# Results for crystals that contain copper: minimum direct gap and volume per atom

For each of 9 crystals that contain copper, the minimum direct gap and volume per atom were calculated with PBEsol using GPAW and are given in the table below.

| crystal | structure | minimum direct gap (eV) | volume per atom (Å³) |
|---|---|---|---|
| AlCuO2 | P6_3/mmc | 2.5 | 10.02 |
| AlCuGeSe4 | I-4 | 1.0 | 22.72 |
| LuCuS2 | P3m1 | 1.8 | 18.84 |
| ScCuS2 | P3m1 | 1.5 | 17.61 |
| SrCu2O2 | I4_1/amd | 1.7 | 14.36 |
| InCuBr4 | R-3m | 1.0 | 26.64 |
| CuSbSeO | R3m | 1.0 | 18.07 |
| InCuW2O8 | P2 | 0.7 | 11.52 |
| GaCuI4 | I-4 | 1.6 | 35.78 |

The minimum direct gap is largest for AlCuO2, at 2.5 eV, and smallest for InCuW2O8, at 0.7 eV. The volume per atom does not follow the minimum direct gap in any clear way here.